The table below lists the maximum atomic spin moment and density of states near the Fermi level of 13 point defects in crystals that contain platinum, calculated with PBEsol in Quantum ESPRESSO 7.5.

| crystal | crystal structure | defect | max. spin moment of an atom (μB) | DOS within 0.4 eV of the Fermi level (states/eV per atom) |
|---|---|---|---|---|
| CoNiPt | P3m1 | Ni vacancy, cell of 26 atoms | 2.0 | 1.2 |
| Fe3Pt | Cu3Au type | Pt vacancy, cell of 31 atoms | 2.7 | 1.1 |
| Fe2Co2Ni7Pt | Pmm2 | 14.3% Cu | 2.8 | 1.0 |
| FeNiPdPt | Pmmm | 12.5% Al | 3.2 | 0.9 |
| Co3Cu3Pt2 | P4mm | 25% Ir | 1.9 | 0.9 |
| Fe3Pd3Pt2 | P-4m2 | 25% Zn | 3.0 | 0.9 |
| FeCoNiPt | Pmmm | 25% Zn | 2.9 | 0.8 |
| CoCu2Pt3 | P3m1 | 8.33% Ir | 1.9 | 0.8 |
| VPtSi | half-Heusler | 25% Al | 0.7 | 0.7 |
| Al3NiPtRh | P4mm | 16.7% Fe | 2.9 | 0.6 |
| Al3CoPtRu | P4mm | Ni-doped, cell of 24 atoms | 0.5 | 0.4 |
| Pt2Si | Fmmm | Fe-doped, +1.2% biaxial strain in the (110) plane, cell of 24 atoms | 0.7 | 0.3 |
| MnPtSb | half-Heusler | Pt vacancy, cell of 23 atoms | 3.8 | 0.3 |

No clear relation between density of states near the Fermi level and maximum atomic spin moment shows up in this table. Mean density of states near the Fermi level: 0.9 states/eV per atom for the 5 crystals that contain iron, 0.7 states/eV per atom for all others.